## Crystals of space group R3m that contain boron, calculated density and volume per atom

Below are the density and volume per atom of 17 crystals of space group R3m that contain boron, as calculated using PBE in VASP. Mean atomic mass is included for reference. It is set by the formula and is not a calculated quantity.

```
crystal	density (g/cm³)	mean atomic mass (u)	volume per atom (Å³)
B3Bi2Br	6.4	88	22.91
In2B	6.6	80	20.17
AlBSb2	4.8	70	24.23
Zr2B	5.8	64	18.38
Ga4BAs3	5.1	64	21.01
BaErB4	5.7	58	17.00
GaBAs2	5.1	58	18.67
SiBBr	3.6	40	18.18
ZrAl3B3N	3.3	27	13.85
Li4Ge2B	3.3	26	13.39
CaB2	2.6	21	13.12
Na2B	1.3	19	24.14
SiB2	2.6	17	10.68
B3N	2.8	12	6.83
B3C2	2.5	11	7.45
B	2.6	11	6.80
Li5B4	1.2	9	11.97
```

In2B shows the highest density in the table, at 6.6 g/cm³, whilst Li5B4 shows the lowest, at 1.2 g/cm³. There is a general tendency for the density to be higher where the mean atomic mass is higher.

AlBSb2 and BaErB4 are an exception: the mean atomic mass of AlBSb2 is higher (70 u against 58 u), but its density of 4.8 g/cm³ is lower than that of BaErB4 (5.7 g/cm³). AlBSb2 has heavier atoms than BaErB4 yet the lower density. This is due to its larger volume per atom, 24.23 Å³ as opposed to 17.00 Å³.